# Debye temperature, band gap and Young's modulus computed for crystals of three elements

For 9 crystals of three elements, the Debye temperature, band gap and Young's modulus were calculated at the rVV10 level using the unnamed plane-wave code. The results are collected in the following table.

| crystal | structure | elastic Debye temperature (K) | band gap (eV) | Young's modulus (GPa) |
|---|---|---|---|---|
| NiSbS3 | C2/m | 212.92 | 0.0 | 37.6 |
| Ge7SnTe4 | Cm | 194.91 | 0.0 | 44.9 |
| PdSeS | P2_1/c | 227.33 | 0.0 | 52.8 |
| Ge4SeS3 | R3m | 268.32 | 0.5 | 56.7 |
| Y2InCu | P4/mmm | 255.91 | 0.0 | 78.3 |
| Zn5HgS6 | P1 | 302.17 | 0.9 | 79.3 |
| YInP2 | P4/mmm | 327.71 | 0.0 | 97.0 |
| TiInP2 | P4/mmm | 391.15 | 0.0 | 123.6 |
| Co3IrSi4 | R3 | 481.45 | 0.0 | 241.0 |

Of all entries, Co3IrSi4 has the highest Young's modulus (241.0 GPa) and NiSbS3 the lowest (37.6 GPa). Crystals with a higher Debye temperature tend to have a higher Young's modulus as well. The trend does not hold for every pair. NiSbS3 has the higher Debye temperature (212.92 K against 194.91 K), yet its Young's modulus is lower than that of Ge7SnTe4 (37.6 GPa against 44.9 GPa). Of the crystals in the table, 4 contain sulfur. Their mean Young's modulus is 56.6 GPa, against 117.0 GPa for the others.